Calculated volume per atom and formation energy of crystals of three elements

We calculated the volume per atom and formation energy of 14 crystals of three elements with PBEsol in GPAW 26.7.0 and give the results in the table. The mean atomic mass is read off the formula, so it does not depend on the calculations.

```
crystal   structure  mean atomic mass (u)  volume per atom (Å³)  formation energy (eV/atom)
Tl4BrCl3      Pm-3m                 125.5                32.547                      -0.928
Al2RhIr     Heusler                  87.3                13.348                      -0.990
TiSiGe       P2_1/c                  49.5                14.672                      -0.586
Na2CrO4        Cmcm                  23.1                13.702                      -1.943
Na2MgPb    P6_3/mmc                  69.4                28.156                      -0.167
TaMnC2         Amm2                  65.0                 9.244                       0.433
Ga6CoCu       P-6m2                  67.6                15.363                      -0.043
Si12GeC3      I-4m2                  27.9                16.115                       0.257
ZrHfSe4       I-4m2                  97.6                25.302                      -1.180
TiIr3O8        C2/m                  62.7                10.519                      -1.405
PbSeO3       P2_1/m                  66.8                15.627                      -1.055
In4Sb3P        Pmm2                 106.9                31.801                      -0.097
CdSn2S3       P-3m1                  74.3                22.361                      -0.478
AlGaSe3         R32                  66.7                20.887                      -0.619
```

Sorting by volume per atom roughly sorts by mean atomic mass as well, in the same direction. One case against the tendency: Si12GeC3 has a volume per atom of 16.115 Å³ and Al2RhIr one of 13.348 Å³, but the mean atomic mass of Si12GeC3 (27.9 u) is lower than that of Al2RhIr (87.3 u).

Split by whether they contain oxygen, the crystals give mean volumes per atom of 13.283 Å³ (the 3 that do) and 20.891 Å³ (the rest). Of the crystals in the table, Tl4BrCl3 has the largest volume per atom, 32.547 Å³, and TaMnC2 the smallest, 9.244 Å³.